# Volume per atom and band gap of crystals of space group P4_2/mnm that contain sulfur

The volume per atom and band gap given here for 6 crystals of space group P4_2/mnm that contain sulfur are calculated values (PBE, the unnamed code).

```
crystal  volume per atom (Å³)  band gap (eV)
MgS                     24.09           3.34
ZnS                     21.22           2.17
CdS                     27.36           1.20
ZrS2                    23.45           0.49
PtS2                    18.92           0.00
GaSi2S2                 30.73           0.00
```

Within this table, the volume per atom cannot be inferred from the band gap. The two show no clear trend. Band gaps from PBE are commonly lower than experimental values.